### Table of elastic constant C11, elastic constant C33, minimum direct gap and Young's modulus for crystals that contain gallium

The table lists the elastic constant C11, elastic constant C33, minimum direct gap and Young's modulus of 7 crystals that contain gallium, calculated with r2SCAN in VASP 6.6.1.

```
crystal              C11 (GPa)  C33 (GPa)  minimum direct gap (eV)  Young's modulus (GPa)
Ga4AsP3 (I-42m)          136.6      135.6                     1.83                  136.3
Ga2InP3 (P3m1)           149.1      174.1                     1.41                  119.9
Ga3As2P (I-4m2)          151.4      123.0                     1.36                  125.2
Al4GaSb2As3 (I-4m2)      128.2      100.5                     1.05                   99.6
Ga4InAs5 (I-4)           118.5      109.2                     0.72                  107.2
Al3GaSbAs3 (R3m)         129.8      142.9                     0.56                  103.7
GaInSbP (R3m)            112.9      125.5                     0.35                   86.7
```

Where the minimum direct gap is larger, the Young's modulus is usually higher too. Ga2InP3 and Ga3As2P are an exception. With 1.41 eV against 1.36 eV, Ga2InP3 has the larger minimum direct gap, yet its Young's modulus of 119.9 GPa is lower than the 125.2 GPa of Ga3As2P.

Averaged over the 3 crystals that contain antimony, the minimum direct gap is 0.65 eV. For the others it is 1.33 eV. The largest minimum direct gap belongs to Ga4AsP3 at 1.83 eV, the smallest minimum direct gap to GaInSbP at 0.35 eV.